**Lattice parameter c and mean nearest-neighbour distance of crystals of space group P6_322 that contain nitrogen**

For 6 crystals of space group P6_322 that contain nitrogen, I ran PBEsol calculations in GPAW and collected the lattice parameter c and mean nearest-neighbour distance in the table below. The mean atomic mass is given by the composition, so it does not come out of the calculations.

| crystal | c (Å) | mean nearest-neighbour distance (Å) | mean atomic mass (u) |
|---|---|---|---|
| Co3N | 4.28 | 1.8553 | 48 |
| Ni3N | 4.24 | 1.8608 | 48 |
| Fe3N | 4.28 | 1.8867 | 45 |
| Pt3N | 4.64 | 2.1136 | 150 |
| Zr3CN2 | 5.47 | 2.2926 | 52 |
| Zr3C2N | 5.44 | 2.3074 | 52 |

There is a tendency for the lattice parameter c to be larger where the mean nearest-neighbour distance is larger. An exception to this is Ni3N compared with Co3N. Its mean nearest-neighbour distance is larger (1.8608 Å against 1.8553 Å), and still its lattice parameter c (4.24 Å) is smaller than that of Co3N (4.28 Å). Co3N sits at the low end with a mean nearest-neighbour distance of 1.8553 Å, and Zr3C2N at the high end with 2.3074 Å.